# Crystals that contain calcium: electronic permittivity and elastic constant C33

The electronic permittivity and elastic constant C33 given here for 14 crystals that contain calcium are computed values. They come from PBEsol calculations carried out with the unnamed code.

| crystal | electronic relative permittivity | C33 (GPa) |
|---|---|---|
| SrCa2As2 (P-3m1) | 7.5 | 44.2 |
| CaAlAsO (P6_3mc) | 6.6 | 108.5 |
| CaAl2Te4 (P-42m) | 6.2 | 35.0 |
| Ca2GaAgSe4 (I-42m) | 5.9 | 56.6 |
| Ca2SiGeN4 (I-4) | 5.4 | 119.4 |
| Ca2CdSe2F2 (P-4m2) | 5.3 | 95.8 |
| CaPbO3 (R-3) | 4.9 | 141.3 |
| Ca2ScBiO6 (R-3) | 4.9 | 147.6 |
| CaLa2SiO6 (R-3) | 4.7 | 264.0 |
| CaBiAsO6 (P312) | 4.4 | 111.4 |
| Ca2ZnO3 (P-3m1) | 4.3 | 230.7 |
| CaZnO2 (R3m) | 4.2 | 180.4 |
| Sr4CaO5 (I4/m) | 3.9 | 188.5 |
| SrCa2F6 (P-3m1) | 2.3 | 126.0 |

- Of all crystals listed, CaLa2SiO6 has the highest elastic constant C33 (264.0 GPa). CaAl2Te4 has the lowest elastic constant C33 (35.0 GPa).
- There is an inverse tendency between elastic constant C33 and electronic permittivity. Crystals with a higher elastic constant C33 mostly show a lower electronic permittivity.
- CaLa2SiO6 and SrCa2F6 run against this trend. CaLa2SiO6 has the higher elastic constant C33 (264.0 GPa against 126.0 GPa). Yet its electronic permittivity is higher, at 4.7 against 2.3.
- CaPbO3 and CaBiAsO6 likewise depart from the tendency. Of the two, CaPbO3 has the higher elastic constant C33 (141.3 GPa against 111.4 GPa). Its electronic permittivity (4.9) is still higher than that of CaBiAsO6 (4.4).